# Table of substitution energy and gap between filled and empty levels for point defects in crystals that contain oxygen

The table lists the substitution energy and gap between filled and empty levels of 10 point defects in crystals that contain oxygen, as calculated with r2SCAN in GPAW 26.7.0.

```
crystal,crystal structure,defect,substitution energy (eV),gap between filled and empty levels (eV)
Si2N2O,Cmc2_1,"Na-doped, cell of 30 atoms",9.5,0.33
GeSnO4,P2/c,"H-doped, cell of 24 atoms",4.8,0.00
SiO2,P4_2/mnm,"N-doped, cell of 24 atoms",4.6,1.66
Ca3CdO4,Cmmm,"Cl-doped, cell of 32 atoms",4.0,0.00
Sr2HfSnO6,I4/m,"Pb-doped, cell of 40 atoms",3.1,3.52
Cu2O,Pn-3m,"Ru-doped, cell of 24 atoms",1.8,0.06
SrSiO3,cubic perovskite,"Ba-doped, cell of 40 atoms",1.6,3.47
Ca2SiCO6,R32,"Lu-doped, cell of 40 atoms",1.2,0.00
Zr3TiO8,I-42m,"F-doped, cell of 24 atoms",0.3,0.00
NbAlO4,C2/m,"Ta-doped, cell of 36 atoms",-0.4,4.07
```

No systematic connection between the substitution energy and the gap between filled and empty levels can be made out from the values listed. All defects are taken as neutral. Their energies are given for atoms exchanged with the pure elements.